Calculated band gap, maximum zone-centre phonon frequency without LO shift, elastic constant C12 and Poisson's ratio for crystals that contain bromine

Here we have 8 crystals that contain bromine, and for each one the table lists the band gap, maximum zone-centre phonon frequency without LO shift, elastic constant C12 and Poisson's ratio, which we calculated with r2SCAN in VASP.

```
crystal,structure,band gap (eV),"max. phonon at Γ, no LO shift (cm⁻¹)",C12 (GPa),Poisson's ratio
CsBr,CsCl type,5.168,70.66,8.1,0.2474
KBr,rock salt,5.068,117.89,4.6,0.2709
KBr,CsCl type,4.774,93.26,5.6,0.2731
KTlBr2,P-3m1,3.714,128.65,14.3,0.3274
RbCdBr3,cubic perovskite,1.450,161.27,17.2,0.3039
AgBr,rock salt,1.245,82.70,35.6,0.3985
KHfPBr2,P-6m2,0.619,322.80,59.1,0.3963
KSnPBr2,P-6m2,0.000,352.28,30.0,0.3225
```

The elastic constant C12 spans from 4.6 GPa for KBr (rock salt) up to 59.1 GPa for KHfPBr2. If you sort by band gap, the elastic constant C12 mostly goes down, so a larger band gap tends to come with a lower elastic constant C12. If you compare CsBr with KBr (rock salt), it goes against the trend. CsBr has the larger band gap (5.168 eV against 5.068 eV), and still its elastic constant C12 (8.1 GPa) is higher than that of KBr (rock salt) (4.6 GPa).